# Lattice parameter c and formation energy for a set of crystals of space group I-42m that contain oxygen

For 6 crystals of space group I-42m that contain oxygen, the table gives the lattice parameter c and formation energy as calculated with HSE06 in VASP 6.6.1.

```
crystal    c (Å)  formation energy (eV/atom)
SrCaTi2O6  7.800                       -3.31
Li3PO4     8.212                       -2.54
Li3NbO4    8.923                       -2.52
Li3VO4     8.624                       -2.47
Li3BiO4    9.123                       -1.54
Al4CN2O    8.953                       -1.43
```

The largest lattice parameter c belongs to Li3BiO4 (9.123 Å), the smallest lattice parameter c to SrCaTi2O6 (7.800 Å). In most cases, a crystal whose formation energy is higher also has a larger lattice parameter c. Li3VO4 and Li3NbO4 run against this tendency. Li3VO4 has the higher formation energy, -2.47 eV/atom against -2.52 eV/atom, but its lattice parameter c, 8.624 Å, is smaller than the 8.923 Å of Li3NbO4.